**Point defects in crystals that contain carbon: density of states near the Fermi level, change in volume per atom and distance to the site's neighbours**

Calculations with PBEsol in VASP 6.6.1 provided the density of states near the Fermi level, change in volume per atom and distance to the site's neighbours of 13 point defects in crystals that contain carbon, which are summarized in the table below.

| crystal | crystal structure | defect | DOS within 0.4 eV of the Fermi level (states/eV per atom) | change in volume (%) | mean distance to neighbours (Å) |
|---|---|---|---|---|---|
| Ta3Al2Mo3C4 | P3m1 | 16.7% Si | 0.5 | -0.45 | 2.89 |
| Nb2C | Pnma | P-doped, cell of 24 atoms | 0.5 | 3.05 | 2.34 |
| YNi2B2C | I4/mmm | 25% Cu | 0.4 | 1.63 | 2.14 |
| Ti5NbC3N3 | Cm | 11.1% Se | 0.3 | 4.36 | 2.40 |
| HfTi2CN2 | Immm | 25% Bi, −0.8% biaxial strain in the (100) plane | 0.3 | 6.77 | 2.35 |
| Ti2Ta2NbC5 | R3m | 25% W | 0.3 | 0.27 | 2.18 |
| TiTaC2 | R-3m | 12.5% S | 0.3 | 5.55 | 2.38 |
| ZrNb2C3 | P-3m1 | 8.33% O | 0.3 | -0.01 | 2.36 |
| SnC | Pnnm | 25% As | 0.3 | -4.20 | 2.10 |
| Ge7C | P3m1 | 14.3% Ga | 0.2 | -1.08 | 2.42 |
| HfTiC2 | C2/m | 25% Nb | 0.2 | 1.01 | 2.23 |
| Si14GeC | P3m1 | As-doped, cell of 64 atoms | 0.1 | 0.04 | 2.40 |
| Si6GeC5 | Pmm2 | 10% B | 0.1 | 2.20 | 1.97 |

The change in volume per atom does not follow the distance to the site's neighbours in any evident way for this set of crystals. A similar distance to the site's neighbours does not imply a similar change in volume per atom here. For TiTaC2 with 12.5% S the distance to the site's neighbours is 2.38 Å and the change in volume per atom 5.55 %, for ZrNb2C3 with 8.33% O the distance to the site's neighbours is 2.36 Å and the change in volume per atom -0.01 %.